The table below lists minimum optical phonon frequency and mean nearest-neighbour distance for 17 crystals of space group Pm. All values were calculated at the rVV10 level with the unnamed code.

```
crystal      min. optical phonon at Γ (cm⁻¹)  mean nearest-neighbour distance (Å)
WMoO6                                     81                                1.791
HfTiO6                                   131                                1.805
HfTiS6                                    54                                2.320
ReMoSeS3                                 116                                2.439
As3PSe6                                   53                                2.496
Ge4Se3S                                   28                                2.568
Ga4Te3Se                                  45                                2.572
Ge4TeSe2S                                 22                                2.584
HfTiSe6                                   38                                2.592
Ge7SnSe7S                                 18                                2.607
Ge3SnTeSe3                                19                                2.661
Ge3SnTe2Se2                               16                                2.741
Sn4Te2SeS                                 22                                2.812
HgSnS2                                    35                                2.826
HfTiTe6                                   31                                2.898
Cd3SnTe2Se2                               14                                2.918
Pb4TeSeS2                                 22                                2.931
```

HfTiO6 has the highest minimum optical phonon frequency in this set (131 cm⁻¹). The lowest value is that of Cd3SnTe2Se2 (14 cm⁻¹). The mean nearest-neighbour distance and the minimum optical phonon frequency broadly move in opposite directions: a larger mean nearest-neighbour distance usually comes with a lower minimum optical phonon frequency. HfTiTe6 and Ge7SnSe7S do not follow this tendency. HfTiTe6 has the larger mean nearest-neighbour distance (2.898 Å against 2.607 Å), but its minimum optical phonon frequency (31 cm⁻¹) is higher than that of Ge7SnSe7S (18 cm⁻¹).